With VASP 6.6.1, the band gap and density were computed at the PBE+rVV10L level for 9 crystals that contain tellurium, which are collected in the following table.

| crystal | structure | band gap (eV) | density (g/cm³) |
|---|---|---|---|
| Ca2TeSe | P4/mmm | 1.65 | 4.1 |
| ReTeS | P6_3mc | 0.00 | 9.2 |
| Zn6Te3SeS2 | P31m | 0.29 | 5.1 |
| SnTeSe | P-3m1 | 0.00 | 6.1 |
| WTe2 | P6_3/mmc | 0.78 | 9.5 |
| Bi2Te3 | R-3m | 0.27 | 7.6 |
| TiTeS | P3m1 | 0.00 | 5.0 |
| HfTe2 | CdI2 type | 0.00 | 8.0 |
| Ga3InTe4 | P3m1 | 0.27 | 5.4 |

Within this set of crystals, the band gap cannot be inferred from the density, since no clear connection between the two is present. Among the listed crystals, the density of WTe2 is highest and that of Ca2TeSe is lowest, with 9.5 g/cm³ and 4.1 g/cm³ respectively.